# Computed data for crystals that contain molybdenum: net spin moment per atom and density of states near the Fermi level

For 17 crystals that contain molybdenum, the table gives the net spin moment per atom and density of states near the Fermi level as calculated with LDA in GPAW 26.7.0. The calculations use structures previously relaxed with rev-vdW-DF2. The column of mean atomic mass comes from the formula, not from the calculations.

```json
[
  {"crystal": "MoSn2Se6 (C2/m)", "net moment per atom (μB)": 0.000, "mean atomic mass (u)": 90, "DOS within 0.2 eV of the Fermi level (states/eV per atom)": 0.62},
  {"crystal": "MoPI (P-6m2)", "net moment per atom (μB)": 0.313, "mean atomic mass (u)": 85, "DOS within 0.2 eV of the Fermi level (states/eV per atom)": 0.96},
  {"crystal": "MoBiF (P-6m2)", "net moment per atom (μB)": 0.350, "mean atomic mass (u)": 108, "DOS within 0.2 eV of the Fermi level (states/eV per atom)": 0.83},
  {"crystal": "ReMoSeS3 (P3m1)", "net moment per atom (μB)": 0.000, "mean atomic mass (u)": 76, "DOS within 0.2 eV of the Fermi level (states/eV per atom)": 0.62},
  {"crystal": "CrMoTe4 (P-6m2)", "net moment per atom (μB)": 0.291, "mean atomic mass (u)": 110, "DOS within 0.2 eV of the Fermi level (states/eV per atom)": 0.58},
  {"crystal": "MoSbF (P-6m2)", "net moment per atom (μB)": 0.331, "mean atomic mass (u)": 79, "DOS within 0.2 eV of the Fermi level (states/eV per atom)": 0.86},
  {"crystal": "MoPF (P-6m2)", "net moment per atom (μB)": 0.043, "mean atomic mass (u)": 49, "DOS within 0.2 eV of the Fermi level (states/eV per atom)": 1.00},
  {"crystal": "Mo2GePbTe6 (R3)", "net moment per atom (μB)": 0.391, "mean atomic mass (u)": 124, "DOS within 0.2 eV of the Fermi level (states/eV per atom)": 0.58},
  {"crystal": "MoSiSnO6 (R3)", "net moment per atom (μB)": 0.222, "mean atomic mass (u)": 38, "DOS within 0.2 eV of the Fermi level (states/eV per atom)": 0.37},
  {"crystal": "ZrVMoS6 (P3m1)", "net moment per atom (μB)": 0.099, "mean atomic mass (u)": 48, "DOS within 0.2 eV of the Fermi level (states/eV per atom)": 0.40},
  {"crystal": "TiMoTe2S2 (P-6m2)", "net moment per atom (μB)": 0.024, "mean atomic mass (u)": 77, "DOS within 0.2 eV of the Fermi level (states/eV per atom)": 0.78},
  {"crystal": "VMoTeSe3 (P3m1)", "net moment per atom (μB)": 0.102, "mean atomic mass (u)": 85, "DOS within 0.2 eV of the Fermi level (states/eV per atom)": 0.46},
  {"crystal": "ReMoSe4 (P-6m2)", "net moment per atom (μB)": 0.000, "mean atomic mass (u)": 100, "DOS within 0.2 eV of the Fermi level (states/eV per atom)": 0.62},
  {"crystal": "WMoBi2Br2 (P-6m2)", "net moment per atom (μB)": 0.021, "mean atomic mass (u)": 143, "DOS within 0.2 eV of the Fermi level (states/eV per atom)": 1.12},
  {"crystal": "ReMoTeSe3 (P3m1)", "net moment per atom (μB)": 0.000, "mean atomic mass (u)": 108, "DOS within 0.2 eV of the Fermi level (states/eV per atom)": 0.58},
  {"crystal": "VMoSe2S2 (P-6m2)", "net moment per atom (μB)": 0.057, "mean atomic mass (u)": 61, "DOS within 0.2 eV of the Fermi level (states/eV per atom)": 0.60},
  {"crystal": "VMoTe2Se2 (P3m1)", "net moment per atom (μB)": 0.104, "mean atomic mass (u)": 93, "DOS within 0.2 eV of the Fermi level (states/eV per atom)": 0.43}
]
```

The 7 crystals that contain selenium have a mean net spin moment per atom of 0.038 μB, the others one of 0.208 μB. In this set, the density of states near the Fermi level does not follow the net spin moment per atom in any clear way.